What we had here were 6 crystals that contain zirconium, and for each of them we calculated the minimum optical phonon frequency, maximum zone-centre phonon frequency without LO shift, elastic constant C13 and elastic constant C11 with SCAN, using VASP 6.6.1.

| crystal | min. optical phonon at Γ (cm⁻¹) | max. phonon at Γ, no LO shift (cm⁻¹) | C13 (GPa) | C11 (GPa) |
|---|---|---|---|---|
| CaZrAl2O6 | -241 | 844.97 | 118.8 | 421 |
| SrZrAl2O6 | -247 | 835.13 | 120.1 | 401 |
| Ba2ZrPbO6 | 67 | 706.93 | 79.2 | 283 |
| MgZrAl2O6 | -244 | 893.80 | 122.3 | 441 |
| Ba2ZrSnO6 | 84 | 707.63 | 90.7 | 317 |
| ZrAl2PbO6 | -249 | 825.92 | 129.8 | 395 |

Looking down the elastic constant C11 column, MgZrAl2O6 came out on top with 441 GPa, while Ba2ZrPbO6 was at the other end with 283 GPa. We ranked the crystals by elastic constant C11 and then by maximum zone-centre phonon frequency without LO shift and got the same order both times, crystal for crystal. Going down the group in the series MgZrAl2O6 441 GPa, CaZrAl2O6 421 GPa, SrZrAl2O6 401 GPa, the elastic constant C11 fell at every step. We wrote the imaginary phonon frequencies as negative numbers in the table. Wherever one showed up, it told us the structure was not stable as it stood.